**Crystals of space group Fm-3m and their calculated electron–phonon coupling constant, formation energy and electron mean free path at 300 K**

For 11 crystals of space group Fm-3m, the table gives the electron–phonon coupling constant, formation energy and electron mean free path at 300 K as obtained from r2SCAN calculations carried out with the unnamed code. No calculation enters the mean atomic mass. It follows from the formula of each crystal.

```
crystal  electron–phonon coupling λ  formation energy (eV/atom)  electron mean free path at 300 K (nm)  mean atomic mass (u)
AlRu7                           1.0                        0.02                                   2.93                 91.81
Y6Al2C                          0.5                       -0.42                                   3.83                 66.60
InPd6Sn                         0.3                       -0.50                                   7.93                109.01
TiMo3                           0.4                       -0.11                                   8.43                 83.93
YMg3                            0.2                       -0.10                                  11.79                 40.46
InAg6Sn                         0.4                        0.01                                  12.76                110.09
Al7Ag                           0.4                        0.02                                  14.07                 37.09
InCu6Sn                         0.3                        0.05                                  15.01                 76.85
Cu7Rh                           0.1                        0.00                                  17.96                 68.47
InAg7                           0.2                       -0.03                                  28.61                108.74
Zn2Ni6C                         0.1                       -0.18                                  30.68                 54.99
```

Crystals with a longer electron mean free path at 300 K tend to have a smaller electron–phonon coupling constant, although the trend is not without exceptions. An exception is found in InAg6Sn and InPd6Sn, where the crystal with the longer electron mean free path at 300 K, InAg6Sn (12.76 nm against 7.93 nm), has the larger electron–phonon coupling constant, 0.4 against 0.3.

The electron mean free path at 300 K ranges from 2.93 nm for AlRu7 to 30.68 nm for Zn2Ni6C. If we separate the 3 crystals that contain aluminium from the others, their mean electron mean free path at 300 K is 6.94 nm against 16.65 nm.